Values of ionisation energy, electron affinity and band gap calculated for films that contain oxygen

The 9 films that contain oxygen in the table were treated with HSEsol in the unnamed plane-wave code, and their ionisation energy, electron affinity and band gap are given as calculated. Structural relaxation preceded these calculations and used PBEsol.

| crystal | crystal structure | film | ionisation energy (eV) | electron affinity (eV) | band gap (eV) |
|---|---|---|---|---|---|
| MgO(110) | rock salt | 11.9 Å | 5.56 | 2.02 | 3.5 |
| MgZn3O4(11-20) | R3m | 6.4 Å | 6.83 | 3.55 | 3.3 |
| Ti3S2O4(001) | – | 7 Å, S at the surface | 7.57 | 5.57 | 2.0 |
| HgSO4(100) | Pmn2_1 | 6.6 Å | 8.66 | 5.26 | 3.4 |
| Ba6Sn3Pb3Se4O14(100) | – | 9 Å, Se at the surface | 6.89 | 6.27 | 0.6 |
| WTeO6(10-10) | R-3 | 4.4 Å | 10.06 | 7.51 | 2.5 |
| ZrO2(001) | Pnma | 19.4 Å | 7.16 | 1.80 | 5.4 |
| SnSiO4(100) | I-4 | 5.3 Å | 8.98 | 4.72 | 4.3 |
| BaSrZn2S2O2(010) | Amm2 | 7.7 Å | 5.33 | 2.15 | 3.2 |

Ordered by electron affinity, the crystals fall roughly into the reverse order of band gap. Compared with BaSrZn2S2O2(010), HgSO4(100) has a larger electron affinity (5.26 eV against 2.15 eV) but a larger band gap (3.4 eV against 3.2 eV), contrary to the trend. Among these crystals, the band gap is largest for ZrO2(001) (5.4 eV) and smallest for Ba6Sn3Pb3Se4O14(100) (0.6 eV).